### Calculated bulk modulus, volume per atom and Young's modulus of crystals of space group Cm that contain nitrogen

This section collects bulk modulus, volume per atom and Young's modulus for 10 crystals of space group Cm that contain nitrogen. All values are my own PET-OMAD-S+D3(BJ) results from UPET 0.3.1.

```
crystal	bulk modulus (GPa)	volume per atom (Å³)	Young's modulus (GPa)
YAl2In2N5	152.0	13.384	139
Mg2ZnSi3N6	171.3	10.494	215
Y4ScInN6	172.1	13.196	278
ScAl4GaIn2N8	174.9	12.014	196
YAl4GaN6	177.1	11.488	179
Sc3Al3In2N8	179.8	10.438	261
MgZn2Si3N6	180.9	10.364	229
ScAl4GaN6	188.6	10.982	227
YSc4InN6	193.6	11.634	332
Sc2AlGaInN5	203.9	10.378	312
```

Of all entries, Sc2AlGaInN5 shows the highest bulk modulus (203.9 GPa) and YAl2In2N5 the lowest (152.0 GPa). As a rule, a higher bulk modulus goes with a higher Young's modulus in this table, with some exceptions. ScAl4GaN6 goes against this. Its bulk modulus is higher than that of Y4ScInN6 (188.6 GPa against 172.1 GPa), yet its Young's modulus is lower (227 GPa against 278 GPa).